### Films with (100) faces: work function and net spin moment per atom

The table below lists the work function and net spin moment per atom of 6 films with (100) faces, all calculated with r2SCAN in VASP. All calculations start from structures that were relaxed with PBE in a previous step.

<table>
<tr><th>crystal</th><th>crystal structure</th><th>film</th><th>work function (eV)</th><th>net moment per atom (μB)</th></tr>
<tr><td>Na2GaFe2As(100)</td><td>–</td><td>8 Å, Ga at the surface</td><td>3.27</td><td>0.834</td></tr>
<tr><td>FeNi2(100)</td><td>I4/mmm</td><td>3.8 Å</td><td>3.99</td><td>1.566</td></tr>
<tr><td>Fe2Ni2Pd(100)</td><td>–</td><td>7 Å, Pd at the surface</td><td>4.37</td><td>1.568</td></tr>
<tr><td>MnGaGe(100)</td><td>P4/nmm</td><td>7.9 Å</td><td>4.58</td><td>1.066</td></tr>
<tr><td>Fe2As(100)</td><td>P4/nmm</td><td>3.7 Å</td><td>4.73</td><td>1.963</td></tr>
<tr><td>Ni4Pt3(100)</td><td>C2/m</td><td>5.3 Å</td><td>5.05</td><td>0.685</td></tr>
</table>

Of all the crystals here, Ni4Pt3(100) has the largest work function (5.05 eV), while Na2GaFe2As(100) has the smallest (3.27 eV). The net spin moment per atom and the work function do not appear to be related in any clear way for these crystals.